The following table gives band gaps for 8 crystals of space group Cm. The values were obtained with PBE+D3(BJ), as implemented in VASP. All calculations start from structures relaxed with PBEsol. Only the chemical formula is needed for the mean atomic mass, so it is not a result of the calculations.

| crystal | band gap (eV) | mean atomic mass (u) |
|---|---|---|
| Cu5TeS4 | 0.00 | 57.36 |
| AlGaIn2As4 | 0.29 | 78.25 |
| AlIn2Sb2P | 0.35 | 88.52 |
| Al5In2Sb4AsP2 | 0.54 | 70.60 |
| Al5In2Sb3AsP3 | 0.64 | 64.12 |
| AlGaIn2N4 | 0.77 | 47.80 |
| AlGaIn2P4 | 1.28 | 56.28 |
| In2SiGeO7 | 2.60 | 40.21 |

In2SiGeO7 shows the largest band gap in the table, 2.60 eV, while Cu5TeS4 shows the smallest, 0.00 eV. Crystals with a higher mean atomic mass mostly have a smaller band gap. The tendency fails for AlIn2Sb2P and Cu5TeS4. Although AlIn2Sb2P has the higher mean atomic mass, 88.52 u against 57.36 u, its band gap of 0.35 eV is larger than the 0.00 eV of Cu5TeS4. The band gap neither rises nor falls consistently down the group in the series AlGaIn2N4 0.77 eV, AlGaIn2P4 1.28 eV, AlGaIn2As4 0.29 eV.

Band gaps calculated with PBE+D3(BJ) are usually smaller than measured ones.